### Table: distance to the site's neighbours and change in volume per atom of gallium-doped crystals that contain tellurium

Below are 12 gallium-doped crystals that contain tellurium. For each one, the table gives distance to the site's neighbours and change in volume per atom. The values come from HSE06 calculations in the unnamed plane-wave code.

```
crystal        crystal structure                      defect  mean distance to neighbours (Å)  change in volume (%)
Zn4BeTe2Se3                 Imm2  Ga-doped, cell of 30 atoms                           2.6580                 1.330
ZnAg2SiTe4                   I-4  Ga-doped, cell of 40 atoms                           2.6267                 0.136
CdTe                    wurtzite  Ga-doped, cell of 36 atoms                           2.8313                 0.125
MgHg3Te4                   I-42m  Ga-doped, cell of 32 atoms                           2.7159                 0.063
AlAgTe2                    I-42d  Ga-doped, cell of 32 atoms                           2.6414                 0.030
CuAgHgGeTe4                  I-4  Ga-doped, cell of 32 atoms                           2.6334                −0.121
CdAg2GeTe4                 I-42m  Ga-doped, cell of 32 atoms                           2.6328                −0.316
ZnAg2GeTe4                   I-4  Ga-doped, cell of 32 atoms                           2.6286                −0.368
Sc6TeO12                     R-3  Ga-doped, cell of 38 atoms                           2.0780                −0.605
La4InTe3                  I4/mmm  Ga-doped, cell of 32 atoms                           3.1460                −0.724
InCuTe2                    I-42d  Ga-doped, cell of 32 atoms                           2.6691                −1.198
Ag2HgSnTe2Se2               Fmm2  Ga-doped, cell of 32 atoms                           2.5385                −1.823
```

The change in volume per atom ranges from −1.823 % for Ga-doped Ag2HgSnTe2Se2 to 1.330 % for Ga-doped Zn4BeTe2Se3. Knowing the distance to the site's neighbours of a crystal here does not help to guess its change in volume per atom. For the 3 crystals that contain zinc, the mean change in volume per atom comes to 0.366 %. For all other crystals, it comes to −0.508 %.